## Table of band gaps for crystals that contain tin

I calculated the band gaps of 20 crystals that contain tin with RPBE, using GPAW, and put the results in the table below. I took the crystal structures from an earlier relaxation with PBE and did not relax them again. The mean atomic mass in the table is taken from the formula and is not a calculation result.

```
crystal      structure  mean atomic mass (u)  band gap (eV)
Ca2TiSnO6       P4/mmm                 34.27            3.0
SnO2          P6_3/mmc                 50.24            1.5
TiSi2SnO8           P3                 29.23            3.5
Si2GeSnO8         Pmmm                 31.29            1.6
GeSn              Fmmm                 95.67            0.0
In3Cu4Sn          Pmm2                 89.67            0.0
Ca2Sn2Pb3Sb      P-4m2                132.62            0.0
Cu5AgSn2          Amm2                 82.88            0.0
Ba2TiSnO6        Fm-3m                 53.72            2.7
HfSiGeSnO8          P2                 43.83            2.4
SnSiO4          C222_1                 35.13            3.1
InAgSn2           C2/m                115.03            0.0
SnSe2            I-42d                 92.22            1.5
Co4SnP           P-6m2                 64.24            0.0
MgSnO2              Pm                 43.75            1.7
Ti3SnO8           P3m1                 32.53            3.5
CsRbSnI4Br2         Cm                111.61            0.8
GeSnO4          P2_1/c                 42.56            0.7
Si3SnO8           P3m1                 27.58            3.1
PtSn3S8           R-3m                 67.31            1.1
```

- The mean band gap is 3.2 eV among the 4 crystals that contain titanium, against 1.1 eV among those that don't.
- As a rough trend, the entries with a larger band gap have a lower mean atomic mass.
- One case that doesn't fit is CsRbSnI4Br2 compared with Co4SnP. The band gap of CsRbSnI4Br2 is 0.8 eV and that of Co4SnP is 0.0 eV, but the mean atomic mass of CsRbSnI4Br2 (111.61 u) is higher than the 64.24 u of Co4SnP.